### Summary of computed outward shift of the neighbours and density of states near the Fermi level for point defects in crystals that contain magnesium

The following table contains the calculated outward shift of the neighbours and density of states near the Fermi level for 7 point defects in crystals that contain magnesium. All values were obtained with r2SCAN in the unnamed plane-wave code.

```
crystal   crystal structure                                              defect  mean outward shift of neighbours (Å)  DOS within 0.4 eV of the Fermi level (states/eV per atom)
La4Mg3Zn              Im-3m                        Mg vacancy, cell of 31 atoms                                -0.090                                                      1.006
YMg                   P-6m2  Y vacancy (next to 3 Mg and 9 Y), cell of 23 atoms                                -0.015                                                      0.946
CaMg2              P6_3/mmc         Mg vacancy (12-fold site), cell of 35 atoms                                 0.010                                                      0.609
Mg3Sn              P6_3/mmc                        Sn vacancy, cell of 23 atoms                                -0.027                                                      0.391
LiMg14Sn               Amm2   Li-on-Mg antisite (site 7 of 7), cell of 32 atoms                                -0.015                                                      0.355
Mg2Ga3Ru               R-3m                 Ga-on-Ru antisite, cell of 24 atoms                                 0.023                                                      0.311
MgAl3B8                Pmmm          Al vacancy (site 1 of 2), cell of 47 atoms                                 0.012                                                      0.099
```

Among these crystals, the outward shift of the neighbours reached its maximum of 0.023 Å for the Ga-on-Ru antisite in Mg2Ga3Ru and its minimum of -0.090 Å for the Mg vacancy in La4Mg3Zn. A tendency was seen for the density of states near the Fermi level to be lower in crystals with a larger outward shift of the neighbours. An exception was the Y vacancy in YMg, whose outward shift of the neighbours of -0.015 Å exceeded the -0.027 Å of the Sn vacancy in Mg3Sn, while its density of states near the Fermi level of 0.946 states/eV per atom was higher than the 0.391 states/eV per atom of the Sn vacancy in Mg3Sn.